Table of lattice parameter c and extinction coefficient at 589 nm for crystals of space group P-4m2

Using r2SCAN as implemented in VASP, the lattice parameter c and extinction coefficient at 589 nm of 7 crystals of space group P-4m2 were calculated. The results are shown below. The mean atomic mass is not a result of the calculations but follows directly from the formula.

| crystal | c (Å) | mean atomic mass (u) | extinction coefficient at 589 nm |
|---|---|---|---|
| CdPbP2 | 6.0095 | 95 | 1.235 |
| InCuSe2 | 5.7776 | 84 | 0.929 |
| CdSnP2 | 6.0159 | 73 | 0.789 |
| CdGeP2 | 5.9557 | 62 | 0.660 |
| CdSiP2 | 5.9481 | 51 | 0.177 |
| ScCuS2 | 5.3039 | 43 | 0.115 |
| YCuS2 | 5.2378 | 54 | 0.091 |

- The extinction coefficient at 589 nm ranges from 0.091 for YCuS2 to 1.235 for CdPbP2.
- Taken as a whole, the table shows a tendency for the extinction coefficient at 589 nm to be higher in crystals whose mean atomic mass is higher.
- Not every pair follows the pattern. For YCuS2 and CdSiP2, the mean atomic masses are 54 u and 51 u, so YCuS2 has the higher mean atomic mass, yet the extinction coefficients at 589 nm are 0.091 and 0.177, and the extinction coefficient at 589 nm of YCuS2 is the lower one.
- The series CdSiP2 0.177, CdGeP2 0.660, CdSnP2 0.789, CdPbP2 1.235 replaces one element by the next heavier one in its group, and the extinction coefficient at 589 nm increases each time.